## Calculated formation energy, density of states near the Fermi level and volume per atom for crystals of space group Pm that contain germanium

Calculated with PBEsol in VASP 6.6.1: formation energy, density of states near the Fermi level and volume per atom of 18 crystals of space group Pm that contain germanium.

| crystal | formation energy (eV/atom) | DOS within 0.2 eV of the Fermi level (states/eV per atom) | volume per atom (Å³) |
|---|---|---|---|
| PtRuSiGe | −0.5652 | 0.146 | 14.6 |
| NiPd3Si2Ge2 | −0.5284 | 0.267 | 14.5 |
| NiIr3Si2Ge2 | −0.5455 | 0.274 | 14.3 |
| HfTi3Si3Ge | −0.8023 | 0.285 | 15.4 |
| Pd3PtSiGe3 | −0.5424 | 0.293 | 15.6 |
| CoPdPt2Si2Ge2 | −0.5785 | 0.294 | 14.5 |
| NiPd2RuGe4 | −0.3999 | 0.304 | 14.8 |
| CoPt3SiGe3 | −0.5241 | 0.313 | 14.9 |
| Hf2Ti2Si3Ge | −0.8023 | 0.319 | 15.9 |
| CoNi2IrGe4 | −0.3560 | 0.327 | 13.7 |
| CoNiPt2Ge4 | −0.4422 | 0.360 | 14.5 |
| Nb3GeSnC3 | 0.3905 | 0.383 | 16.8 |
| VNiSiGe | −0.2703 | 0.461 | 13.5 |
| NbMo3Si3Ge | −0.3019 | 0.477 | 15.1 |
| Ti3WSi2Ge2 | −0.4102 | 0.524 | 15.0 |
| CoRu3Si3Ge | −0.5052 | 0.581 | 13.2 |
| TiNi2PdGe4 | −0.3273 | 0.646 | 14.8 |
| Ti3PdSi2Ge2 | −0.4386 | 0.656 | 15.6 |

No clear link between volume per atom and density of states near the Fermi level appears here. Nearly equal volume per atom (14.9 Å³ for CoPt3SiGe3, 15.0 Å³ for Ti3WSi2Ge2) comes here with clearly different density of states near the Fermi level, 0.313 states/eV per atom against 0.524 states/eV per atom.